r2SCAN calculations in VASP 6.6.1 give the distance to the site's neighbours, change in volume per atom and maximum gap near the Fermi level shown below for 8 germanium-doped crystals.

| crystal | crystal structure | defect | mean distance to neighbours (Å) | change in volume (%) | max. gap near the Fermi level (eV) |
|---|---|---|---|---|---|
| Na3P | P6_3/mmc | Ge-doped, cell of 24 atoms | 3.12 | 2.97 | 0.43 |
| Ga3InAs2P2 | R3m | Ge-doped, cell of 32 atoms | 2.46 | 0.58 | 0.67 |
| Ga2InAs2P | Imm2 | Ge-doped, cell of 30 atoms | 2.49 | 0.82 | 0.73 |
| CdP2 | Pna2_1 | Ge-doped, cell of 24 atoms | 2.31 | 1.31 | 1.19 |
| ZnSiAsP | Cc | Ge-doped, cell of 32 atoms | 2.38 | 0.64 | 1.44 |
| Si5SnC6 | P31m | Ge-doped, cell of 36 atoms | 1.99 | 0.77 | 2.81 |
| YVO4 | I4_1/amd | Ge-doped, cell of 36 atoms | 1.75 | 0.35 | 3.21 |
| Si3N4 | P6_3/m | Ge-doped, cell of 28 atoms | 1.82 | 1.45 | 4.71 |

Crystals whose distance to the site's neighbours is larger tend to have a smaller maximum gap near the Fermi level. One case against the tendency is Ge-doped Ga2InAs2P versus Ge-doped Ga3InAs2P2: distance to the site's neighbours 2.49 Å against 2.46 Å, but maximum gap near the Fermi level 0.73 eV against 0.67 eV, so the maximum gap near the Fermi level of Ge-doped Ga2InAs2P is larger. Values of distance to the site's neighbours run from 1.75 Å (Ge-doped YVO4) up to 3.12 Å (Ge-doped Na3P). Averaged over the 5 crystals that contain phosphorus, the distance to the site's neighbours is 2.55 Å. For the rest it is 1.85 Å.